Calculated minimum direct gaps of crystals of three elements

For 13 crystals of three elements, the minimum direct gaps were calculated with r2SCAN0, using VASP 6.6.1, and are listed below. All calculations start from structures relaxed earlier with LDA. The mean atomic mass follows from the chemical formula and is not a result of the calculations.

```
crystal         structure  minimum direct gap (eV)  mean atomic mass (u)
MgPbSe2               R3m                     3.05                 97.36
MgHgSe2               R3m                     2.09                 95.71
MgCdSe2               R3m                     3.45                 73.66
SrHfO3   cubic perovskite                     6.88                 62.82
MgZnSe2               R3m                     3.97                 61.91
ScInN2               R-3m                     5.08                 46.95
ScInN2             P4/mmm                     3.27                 46.95
SrZrO3   cubic perovskite                     6.48                 45.37
TaVO5                  Pm                     3.45                 44.56
LiBSe2               P3m1                     1.70                 43.92
YScN2              P4/mmm                     1.89                 40.47
SrTiO3   cubic perovskite                     4.87                 36.70
ScGaN2               R-3m                     5.35                 35.67
```

In the table, the minimum direct gap of SrHfO3 (6.88 eV) is the largest, and that of LiBSe2 (1.70 eV) the smallest. The minimum direct gap and the mean atomic mass appear unrelated in these data. The series MgZnSe2 3.97 eV, MgCdSe2 3.45 eV, MgHgSe2 2.09 eV varies a single element down its group. Each step lowers the minimum direct gap.